Calculated elastic constant C12, degree of spin polarisation near the Fermi level and elastic constant C44 of crystals that contain cobalt

Using PBEsol as implemented in GPAW, we obtain the elastic constant C12, degree of spin polarisation near the Fermi level and elastic constant C44 of 6 crystals that contain cobalt, shown in the table.

| crystal | C12 (GPa) | degree of spin polarisation (%) | C44 (GPa) |
|---|---|---|---|
| CoAg (P4/nmm) | 83.4 | 57.53 | 69 |
| CoCu (WC type) | 188.5 | 66.21 | 55 |
| ZrGaCo2 (Heusler) | 146.8 | 66.28 | 94 |
| ZrCo3 (Cu3Au type) | 163.1 | 69.97 | 108 |
| CoNi (P4/mmm) | 95.7 | 72.02 | 167 |
| FeCoPt2 (Heusler) | 276.9 | 82.33 | 129 |

A higher degree of spin polarisation near the Fermi level largely goes together with a higher elastic constant C44, though not for every pair of crystals. CoCu departs from this trend: its degree of spin polarisation near the Fermi level is higher than that of CoAg (66.21 % against 57.53 %), yet its elastic constant C44 is lower (55 GPa against 69 GPa). FeCoPt2 has the highest degree of spin polarisation near the Fermi level in the table (82.33 %), and CoAg has the lowest degree of spin polarisation near the Fermi level (57.53 %).